# Band gap, ionisation energy and electron affinity for a set of films that contain arsenic

Given below are band gap, ionisation energy and electron affinity of 9 films that contain arsenic, as calculated with r2SCAN+rVV10 using the unnamed code. The geometries used here come from an earlier relaxation with PBEsol.

```
crystal            crystal structure                    film  band gap (eV)  ionisation energy (eV)  electron affinity (eV)
GaIn3AsN3(11-20)                P3m1                   7.1 Å          0.145                    4.72                    4.58
Ga5Sb3As2(100)                     –  8 Å, As at the surface          0.956                    4.92                    3.96
Ga5Sb3AsN(100)                     –   8 Å, N at the surface          0.982                    4.93                    3.95
Ga5Sb3AsP(100)                     –   8 Å, P at the surface          1.016                    5.00                    3.98
AlGa4SbAs4(010)                   Cm                   8.1 Å          1.158                    5.20                    4.04
In3AsPN(11-20)                  P3m1                   6.0 Å          0.734                    5.22                    4.48
AlIn4As2P3(11-20)                R3m                   4.2 Å          2.023                    5.61                    3.59
AlInAsP(11-20)                   R3m                   4.1 Å          2.183                    5.80                    3.62
Mg2As2O7(110)                   C2/m                  10.2 Å          4.134                    8.04                    3.91
```

Where the ionisation energy is higher, the band gap is usually larger as well. The trend is not followed by In3AsPN(11-20) and Ga5Sb3AsN(100). The ionisation energy of In3AsPN(11-20) is higher (5.22 eV, against 4.93 eV for Ga5Sb3AsN(100)), while the band gap of In3AsPN(11-20), at 0.734 eV, is smaller than the 0.982 eV of Ga5Sb3AsN(100). A mean ionisation energy of 4.95 eV is found for the 5 crystals that contain gallium, against 6.17 eV for the rest.